Calculated formation energy and mean nearest-neighbour distance of crystals of space group Cm

For each of 17 crystals of space group Cm, the table shows the formation energy and mean nearest-neighbour distance. These are calculated values (PBEsol, the unnamed code).

| crystal | formation energy (eV/atom) | mean nearest-neighbour distance (Å) |
|---|---|---|
| Ti2VWO8 | -2.6230 | 1.864 |
| YScAsTe | -1.4517 | 2.783 |
| TaNb5C3N3 | -0.9201 | 2.183 |
| Ti4SiGe3 | -0.4996 | 2.563 |
| Sn3Pb3TeSe2S3 | -0.4609 | 2.897 |
| ZrV3Si8 | -0.4289 | 2.473 |
| Al5Ni2Cu3 | -0.3912 | 2.425 |
| Co2SbAs | -0.2537 | 2.355 |
| Al5Cu4Ag | -0.1808 | 2.470 |
| GaInSbAs | -0.1194 | 2.561 |
| ZrSiC2 | -0.0387 | 1.958 |
| Ag2Bi2Te3S3 | -0.0134 | 2.638 |
| ZrNbV4 | 0.0077 | 2.639 |
| Si4Ge6SnPb | 0.0928 | 2.436 |
| Si5Sn3 | 0.1840 | 2.465 |
| Ge7SnC4 | 0.5355 | 1.952 |
| GePb2C | 0.9247 | 2.421 |

The mean nearest-neighbour distance does not follow the formation energy in any clear way. GePb2C has the highest formation energy in the table, at 0.9247 eV/atom. Ti2VWO8 has the lowest formation energy, at -2.6230 eV/atom. In the table, 3 crystals contain vanadium. Their mean formation energy is -1.0147 eV/atom, compared with -0.1852 eV/atom for the rest.